# Density and mean nearest-neighbour distance in a set of crystals of space group I4mm

Below are the density and mean nearest-neighbour distance of 14 crystals of space group I4mm. All values were calculated with PET-OMat-S in UPET.

```
crystal      density (g/cm³)  mean nearest-neighbour distance (Å)
WSnSe5                   3.4                               2.4690
Sr4BiSb                  4.8                               3.4188
CaGaNi2Si                5.2                               2.4746
SnSb                     6.5                               2.9160
SrNdCoO4                 6.6                               2.0789
AlCuAg                   7.5                               2.6164
LaIrSi3                  7.5                               2.5486
BaNi2GePb                7.8                               2.6315
GdCo2GeSn                8.6                               2.5295
Ni6SbTe2                 8.7                               2.5529
Zr3Hf2CN4                9.6                               2.2670
CoNiPd                  10.0                               2.5077
CuAgRu                  10.4                               2.6486
Fe2Co2NiPt3             13.9                               2.5526
```

The mean nearest-neighbour distance does not follow the density in any clear way for these crystals. The largest mean nearest-neighbour distance belongs to Sr4BiSb, at 3.4188 Å, while SrNdCoO4 has the smallest, at 2.0789 Å.

Not all of these crystals are known to be makeable, since some exist only on paper, and calculations of this kind do not settle the question.